# Densities of states near the Fermi level for crystals of two elements

The table lists the densities of states near the Fermi level of 8 crystals of two elements, calculated with LDA in FLEUR. All calculations use structures relaxed earlier with PBEsol. Mean atomic mass is derived from composition and is not a calculated result.

| crystal | structure | mean atomic mass (u) | DOS within 0.2 eV of the Fermi level (states/eV per atom) |
|---|---|---|---|
| PtGe2 | fluorite | 113 | 0.429 |
| AlMo3 | Pm-3n | 79 | 0.421 |
| Mg3Cd | Cu3Au type | 46 | 0.422 |
| Au4C3 | R-3m | 118 | 0.421 |
| PtIr7 | Fmm2 | 193 | 1.231 |
| RuRe | P3m1 | 144 | 0.755 |
| CaTl3 | Cu3Au type | 163 | 0.554 |
| MgZn2 | cubic Laves | 52 | 0.240 |

As a rule, the mean atomic mass is higher where the density of states near the Fermi level is higher. Mg3Cd is an exception: its density of states near the Fermi level is higher than that of AlMo3 (0.422 states/eV per atom against 0.421 states/eV per atom), yet its mean atomic mass is lower (46 u against 79 u). The density of states near the Fermi level is highest for PtIr7 and lowest for MgZn2, at 1.231 states/eV per atom and 0.240 states/eV per atom. With almost equal density of states near the Fermi level, 0.422 states/eV per atom for Mg3Cd and 0.421 states/eV per atom for Au4C3, the two differ clearly in mean atomic mass: 46 u against 118 u.